Tellurium-doped crystals that contain oxygen: gap between filled and empty levels, change in volume per atom, distance to the site's neighbours and maximum atomic spin moment

In this example, 6 tellurium-doped crystals that contain oxygen are compared. Their gap between filled and empty levels, change in volume per atom, distance to the site's neighbours and maximum atomic spin moment were calculated with PBEsol, using the unnamed code.

| crystal | crystal structure | defect | gap between filled and empty levels (eV) | change in volume (%) | mean distance to neighbours (Å) | max. spin moment of an atom (μB) |
|---|---|---|---|---|---|---|
| BaScIO2 | Cmcm | Te-doped, cell of 30 atoms | 0.02 | 0.3 | 3.97 | 0.553 |
| Sr2CrClO4 | Pbcm | Te-doped, cell of 32 atoms | 0.00 | 1.0 | 3.52 | 0.593 |
| Cs6Cl4O | R-3c | Te-doped, cell of 44 atoms | 0.00 | 1.9 | 3.71 | 0.234 |
| KClO3 | P2_1/m | Te-doped, cell of 40 atoms | 0.57 | 2.3 | 1.84 | 0.224 |
| MgO2 | Pa-3 | Te-doped, cell of 48 atoms | 0.05 | 3.4 | 2.18 | 0.152 |
| NiO | R-3m | Te-doped, cell of 28 atoms | 0.00 | 4.9 | 2.40 | 1.300 |

For Te-doped BaScIO2, the distance to the site's neighbours is largest in the table, at 3.97 Å. For Te-doped KClO3, it is smallest, at 1.84 Å. A larger change in volume per atom mostly goes with a smaller distance to the site's neighbours in this table, but not in every case. The trend does not hold everywhere. Compared with Te-doped KClO3, Te-doped NiO has a larger change in volume per atom (4.9 % against 2.3 %), but its distance to the site's neighbours is larger (2.40 Å against 1.84 Å).